The table lists the density of states near the Fermi level, mean nearest-neighbour distance and formation energy of 15 crystals that contain silicon, calculated with r2SCAN+rVV10 in VASP 6.6.1.

| crystal | structure | DOS within 0.2 eV of the Fermi level (states/eV per atom) | mean nearest-neighbour distance (Å) | formation energy (eV/atom) |
|---|---|---|---|---|
| WMoSi4 | P4/mmm | 0.069 | 2.5848 | −0.4150 |
| SiSnC2 | R3m | 0.072 | 1.8225 | 0.5854 |
| Si2Te | Cmcm | 0.085 | 2.4183 | 0.0035 |
| Si2C3 | R3m | 0.140 | 1.7328 | 0.5107 |
| SiGeC | P-3m1 | 0.164 | 1.9124 | 0.1448 |
| PtSi | wurtzite | 0.304 | 2.3228 | −0.3804 |
| NbSi2C3 | P3m1 | 0.347 | 1.8514 | 0.4393 |
| HfSiN2 | P4/mmm | 0.378 | 2.2167 | −0.7212 |
| Pt3WSi4 | Pm | 0.395 | 2.4493 | −0.5133 |
| ZrTaSi2 | P4/mmm | 0.482 | 2.6129 | −0.3862 |
| W2SiC | R-3m | 0.508 | 2.2808 | 0.1471 |
| Ti3TaSi4 | Pmmm | 0.543 | 2.5941 | −0.4715 |
| Ti3VSi4 | Pmmm | 0.580 | 2.5669 | −0.4886 |
| Ti3Ir3Si2Ge | P-62m | 0.584 | 2.4929 | −0.9544 |
| VRuSi | half-Heusler | 1.423 | 2.4584 | −0.2883 |

Crystals with a larger mean nearest-neighbour distance mostly have a lower formation energy. Compare ZrTaSi2 and HfSiN2. The mean nearest-neighbour distance is 2.6129 Å for ZrTaSi2 and 2.2167 Å for HfSiN2, and the formation energy is −0.3862 eV/atom for ZrTaSi2 and −0.7212 eV/atom for HfSiN2. The crystal with the larger mean nearest-neighbour distance thus has the higher formation energy, against the tendency.

ZrTaSi2 has the largest mean nearest-neighbour distance in the table, 2.6129 Å, and Si2C3 the smallest, 1.7328 Å. The mean nearest-neighbour distance of Ti3Ir3Si2Ge, 2.4929 Å, is close to that of VRuSi, 2.4584 Å. Their formation energies differ clearly: −0.9544 eV/atom against −0.2883 eV/atom.